# Mean nearest-neighbour distance, elastic constant C12 and Young's modulus across elemental crystals

Here we have 14 elemental crystals, and for each one the table lists the mean nearest-neighbour distance, elastic constant C12 and Young's modulus, all calculated with revTPSS in VASP.

\begin{tabular}{lrrrr}
\hline
crystal & structure & mean nearest-neighbour distance (Å) & C12 (GPa) & Young's modulus (GPa) \\
\hline
Fe & bcc & 2.4230 & 176.18 & 260 \\
W & bcc & 2.7208 & 217.25 & 420 \\
Ni & fcc & 2.4469 & 196.77 & 297 \\
Ir & fcc & 2.7100 & 260.27 & 618 \\
Sn & diamond & 2.8345 & 32.56 & 52 \\
Ta & bcc & 2.8475 & 169.45 & 208 \\
Rh & fcc & 2.6844 & 210.93 & 448 \\
Si & diamond & 2.3548 & 62.64 & 153 \\
Cu & fcc & 2.5111 & 156.06 & 178 \\
Au & fcc & 2.8887 & 165.62 & 85 \\
Ti & fcc & 2.8821 & 102.36 & 114 \\
La & fcc & 3.6566 & 20.54 & 41 \\
Y & fcc & 3.5530 & 30.45 & 61 \\
C & diamond & 1.5420 & 135.66 & 1120 \\
\hline
\end{tabular}

Most of the time, the crystal with the larger mean nearest-neighbour distance is the one with the lower Young's modulus. Not every pair fits. With 2.7208 Å, W has a larger mean nearest-neighbour distance than Si (2.3548 Å), and still its Young's modulus of 420 GPa is higher than that of Si, 153 GPa. Nothing in the table has a mean nearest-neighbour distance above that of La, 3.6566 Å, or below that of C, 1.5420 Å.